# Surface energy and mean nearest-neighbour distance of films with (001) faces

For 16 films with (001) faces we calculated surface energy and mean nearest-neighbour distance with PBE, using VASP 6.6.1, and collected the results in the table.

| crystal | crystal structure | film | surface energy (J/m²) | mean nearest-neighbour distance (Å) |
|---|---|---|---|---|
| LaBi(001) | rock salt | 16.6 Å | 0.45 | 3.29 |
| LaSb(001) | rock salt | 16.4 Å | 0.49 | 3.24 |
| KNaTe(001) | Pnma | 18.8 Å | 0.27 | 3.23 |
| AlAg(001) | I4_1/amd | 10.5 Å | 0.93 | 2.86 |
| RbF(001) | rock salt | 11.5 Å | 0.14 | 2.83 |
| CuAuSn(001) | I4/mmm | 13.0 Å | 0.60 | 2.75 |
| CuAuSn2(001) | Pnnm | 4.4 Å | 0.64 | 2.68 |
| PdSn4(001) | Ccce | 6.5 Å | 0.57 | 2.67 |
| Hg2As3I(001) | C2/c | 16.6 Å | 0.42 | 2.62 |
| Ni2Cu3(001) | C2/m | 8.0 Å | 2.24 | 2.45 |
| Fe(001) | bcc | 4.2 Å | 2.48 | 2.45 |
| CoIrSi2(001) | P2_1 | 9.2 Å | 1.49 | 2.36 |
| NiAs2(001) | Pa-3 | 8.7 Å | 0.67 | 2.33 |
| Hf2TaC3(001) | I4/mmm | 20.6 Å | 1.66 | 2.24 |
| GeO2(001) | Pa-3 | 7.1 Å | 1.16 | 1.84 |
| CaC2(001) | Cmcm | 11.9 Å | 1.03 | 1.76 |

The largest mean nearest-neighbour distance in the table belongs to LaBi(001), at 3.29 Å. At the other end is CaC2(001), with 1.76 Å. Crystals with a higher surface energy mostly have a smaller mean nearest-neighbour distance.

An exception appears with AlAg(001) (surface energy 0.93 J/m², mean nearest-neighbour distance 2.86 Å) and Hg2As3I(001) (surface energy 0.42 J/m², mean nearest-neighbour distance 2.62 Å): the crystal with the higher surface energy, AlAg(001), has the larger mean nearest-neighbour distance. The same happens for Fe(001) and CaC2(001). Although Fe(001) has the higher surface energy of the two (2.48 J/m² for Fe(001), 1.03 J/m² for CaC2(001)), its mean nearest-neighbour distance is larger, with 2.45 Å against 1.76 Å for CaC2(001).